Results for crystals that contain antimony: band gaps

The table lists the band gaps of 9 crystals that contain antimony, calculated with rev-vdW-DF2 in CP2K. Structural relaxation had been done earlier with PBEsol, and those structures were used as input. The mean atomic mass required no calculation. It was determined from the formula of each crystal.

```
crystal               mean atomic mass (u)  band gap (eV)
KMgSb (P4/nmm)                        61.7          1.141
ZnSb2O6 (P4_2/mnm)                    45.0          0.665
Al3InSb3As (R3m)                      79.5          0.522
Li3Sb (P6_3/mmc)                      35.6          0.456
YPtSb (half-Heusler)                 135.2          0.402
La2SbAs (P4/mmm)                     118.6          0.000
Bi2Sb (C2/m)                         179.9          0.000
Ge2Sb2Te4Se (Cm)                     108.7          0.000
TiGaSb (Fdd2)                         79.8          0.000
```

Crystals with a larger band gap mostly had a lower mean atomic mass. Against this tendency, the mean atomic mass of YPtSb (135.2 u) was higher than that of TiGaSb (79.8 u), even though its band gap was larger (0.402 eV against 0.000 eV).